Table of density of states near the Fermi level, density and volume per atom for crystals of space group Pmm2 that contain tin

This table contains density of states near the Fermi level, density and volume per atom of 9 crystals of space group Pmm2 that contain tin, computed at the PBEsol level with VASP. The mean atomic mass is not a calculated result. It follows directly from the chemical formula.

```
crystal     DOS within 0.2 eV of the Fermi level (states/eV per atom)  density (g/cm³)  mean atomic mass (u)  volume per atom (Å³)
GeSn2Pb                                                           0.1              6.5                   129                33.201
Cd3Pt3Sn2                                                         0.4             12.5                   145                19.188
In2CoAu4Sn                                                        0.8             13.1                   149                19.001
Zn3CuSn2                                                          0.3              7.3                    83                18.732
Si2SnC                                                            0.3              4.5                    47                17.228
TiSiSnC                                                           0.7              5.0                    52                17.008
CuAg2Sn                                                           0.3              9.8                    99                16.815
Cu3Au3Sn2                                                         0.3             12.8                   127                16.587
InNi3Pd3Sn                                                        1.1              9.9                    91                15.355
```

Crystals with a higher mean atomic mass mostly have a higher density as well. Not all crystals follow this pattern. For GeSn2Pb, the mean atomic mass is 129 u and thus higher than the 91 u of InNi3Pd3Sn, while the density of GeSn2Pb (6.5 g/cm³) is lower than that of InNi3Pd3Sn (9.9 g/cm³). GeSn2Pb is less dense than InNi3Pd3Sn although its atoms are heavier. This is explained by the room they take up: the volume per atom is 33.201 Å³ for GeSn2Pb against 15.355 Å³ for InNi3Pd3Sn. Since density is mean atomic mass divided by volume per atom, the larger volume outweighs the heavier atoms.